## Computed elastic constant C13, basal-plane phonon-limited resistivity at 300 K, elastic constant C33 and Young's modulus for a set of crystals of three elements

In what follows, 15 crystals of three elements are compared by their elastic constant C13, basal-plane phonon-limited resistivity at 300 K, elastic constant C33 and Young's modulus, all calculated with PBEsol in the unnamed code.

```
crystal,structure,C13 (GPa),basal-plane phonon-limited resistivity at 300 K (μΩ cm),C33 (GPa),Young's modulus (GPa)
Pd4SiGe,P4/mmm,131,8.28,214,131.3
TiNbB,P3m1,78,28.01,222,172.9
ScTi2N,P6_3/mmc,55,77.14,229,174.0
Ta2AlCu,P4/mmm,132,21.98,247,188.2
TiNbAl2,I-4m2,71,36.87,252,174.9
HfCu2Si2,I4/mmm,123,23.16,255,181.2
AlNi5As,P4/mmm,156,13.88,276,231.7
Cu2RuMo,P4/mmm,187,11.33,280,208.9
VWC,I-4m2,151,32.67,284,354.8
NbNi2Rh,P4/mmm,180,9.87,359,313.0
Ta2VMo3,P4/mmm,163,5.02,412,208.1
TaNbMo2,P4/mmm,152,4.40,415,240.0
TiNbN,P3m1,126,42.51,428,288.7
NbPtRu2,P4/mmm,228,11.44,435,435.9
Ta3VN2,P3m1,207,18.23,450,340.8
```

Between Pd4SiGe and NbPtRu2 lies the full spread in Young's modulus, from 131.3 GPa to 435.9 GPa. In general, a higher Young's modulus goes together with a higher elastic constant C33, though not in every case. An exception appears with VWC and TaNbMo2. Although VWC has the higher Young's modulus (354.8 GPa against 240.0 GPa), its elastic constant C33 of 284 GPa is lower than the 415 GPa of TaNbMo2. In the comparison of AlNi5As with Ta2VMo3, the tendency is also broken. Here AlNi5As shows the higher Young's modulus, 231.7 GPa as opposed to 208.1 GPa, but an elastic constant C33 of 276 GPa that is lower than the 412 GPa of Ta2VMo3. Despite almost equal Young's moduli, 208.9 GPa for Cu2RuMo and 208.1 GPa for Ta2VMo3, the two differ clearly in elastic constant C33: 280 GPa against 412 GPa.